Crystals of space group R3m: effective electron mass, density and effective hole mass

For 11 crystals of space group R3m, I computed the effective electron mass, density and effective hole mass with GPAW 26.7.0 at the PBE level, and the results are collected in the following table. The mean atomic mass in the table is not a result of the calculations but follows from the chemical formula.

| crystal | electron mass (mₑ) | density (g/cm³) | mean atomic mass (u) | hole mass (mₑ) |
|---|---|---|---|---|
| Al3In2Sb5 | 0.03 | 4.7 | 91.9 | 0.1 |
| Al3In2As5 | 0.05 | 4.4 | 68.5 | 0.1 |
| GaAlAs2 | 0.05 | 4.3 | 61.6 | 0.1 |
| ScGaAs2 | 0.08 | 4.2 | 66.1 | 0.3 |
| AlAuAsI | 0.11 | 6.2 | 106.4 | 0.2 |
| AlAuAsBr | 0.16 | 5.9 | 94.7 | 0.3 |
| CuAgIBr | 0.16 | 5.3 | 94.6 | 0.5 |
| Al2AsP | 0.33 | 3.0 | 40.0 | 0.3 |
| AlBP2 | 0.34 | 2.6 | 24.9 | 0.3 |
| Al3In2P5 | 0.37 | 3.4 | 46.5 | 0.3 |
| ZrSiC2 | 0.49 | 4.4 | 35.8 | 0.8 |

Where one crystal has a larger effective electron mass than another, its effective hole mass is in most cases larger too. Al3In2P5 does not fit this tendency: its effective electron mass is larger than that of CuAgIBr (0.37 mₑ against 0.16 mₑ), yet its effective hole mass is smaller (0.3 mₑ against 0.5 mₑ). Of the crystals in the table, ZrSiC2 has the largest effective electron mass (0.49 mₑ) and Al3In2Sb5 the smallest (0.03 mₑ).